### Results for point defects in crystals that contain silicon: substitution energy, distance to the site's neighbours and change in volume per atom

The following table holds substitution energy, distance to the site's neighbours and change in volume per atom of 10 point defects in crystals that contain silicon, as computed with PET-OMat-S in UPET.

| crystal | crystal structure | defect | substitution energy (eV) | mean distance to neighbours (Å) | change in volume (%) |
|---|---|---|---|---|---|
| SiGe | Cm | Mg-doped, cell of 32 atoms | 1.5 | 2.61 | 0.911 |
| Si2GeC | P-4m2 | Bi-doped, cell of 32 atoms | 2.0 | 2.74 | 1.901 |
| ZrTiSi4 | F222 | Ta-doped, cell of 36 atoms | 0.0 | 2.72 | -1.283 |
| ThCr2Si2 | I4/mmm | Hf-doped, cell of 25 atoms | 0.8 | 3.16 | -2.958 |
| NiSi2 | fluorite | Hf-doped, cell of 24 atoms | 2.3 | 2.62 | 5.451 |
| NbSi2 | I4/mmm | Zr-doped, cell of 27 atoms | 0.3 | 2.80 | 1.328 |
| Si3Ge5 | P3m1 | As-doped, cell of 72 atoms | 0.1 | 2.50 | 0.057 |
| NbSiC2 | P3m1 | Zr-doped, cell of 32 atoms | -0.6 | 2.17 | 0.945 |
| Ni8Si3Ge5 | Pm | Bi-doped, cell of 32 atoms | 1.6 | 2.61 | 3.021 |
| W4Si7Ge | Amm2 | Zn-doped, cell of 24 atoms | 1.0 | 2.66 | 0.617 |

For the distance to the site's neighbours, Hf-doped ThCr2Si2 leads the table with 3.16 Å, and Zr-doped NbSiC2 comes last with 2.17 Å. The distance to the site's neighbours does not follow the change in volume per atom in any clear way here.

Each defect is neutral, and its energy counts atoms exchanged with the pure elements.